For 11 point defects in crystals that contain molybdenum, the outward shift of the neighbours, defect formation energy and maximum shift of a host atom listed in the table are results of calculations carried out with MACE at the MACE-MPA-0 level.

| crystal | crystal structure | defect | mean outward shift of neighbours (Å) | defect formation energy (eV) | max. shift of a host atom (Å) |
|---|---|---|---|---|---|
| TaAl7CuMo2 | Cm | Mo vacancy (next to 9 Al and 3 Cu), cell of 32 atoms | -0.1 | 0.8 | 0.25 |
| Ti3Al8Mo | Imm2 | Al vacancy (site 4 of 8), cell of 23 atoms | 0.0 | 2.1 | 0.22 |
| TiCo3Rh3Mo | P4mm | Mo vacancy, cell of 31 atoms | 0.0 | 2.7 | 0.07 |
| WMoSi2Ge2 | Amm2 | Mo vacancy, cell of 35 atoms | 0.0 | 2.3 | 0.16 |
| NbWMo2 | Cmm2 | Mo vacancy (8-fold site), cell of 35 atoms | 0.0 | 3.4 | 0.04 |
| NbAl10Mo | R-3 | Mo-on-Al antisite (next to 9 Al and 3 Nb), cell of 48 atoms | 0.0 | 0.2 | 0.05 |
| TaMoN2 | P-3m1 | Ta-on-Mo antisite, cell of 36 atoms | 0.0 | -1.6 | 0.07 |
| WMo3N4 | P-3m1 | Mo vacancy (site 2 of 2), cell of 31 atoms | 0.0 | 0.7 | 0.10 |
| Ti2NiMo | Heusler | Ti-on-Mo antisite, cell of 32 atoms | 0.0 | 0.9 | 0.04 |
| MoSi4C5 | P3m1 | Mo vacancy, cell of 39 atoms | 0.1 | 3.2 | 0.17 |
| MoSiC2 | P-4m2 | Si vacancy, cell of 31 atoms | 0.4 | 2.9 | 0.36 |

A mean maximum shift of a host atom of 0.23 Å is found for the 3 crystals that contain silicon, whereas the others reach an average of 0.11 Å. Across the table, the maximum shift of a host atom and the outward shift of the neighbours appear largely unrelated.

The energies of the defects, all of which are neutral, are given for the exchange of atoms with the pure elements.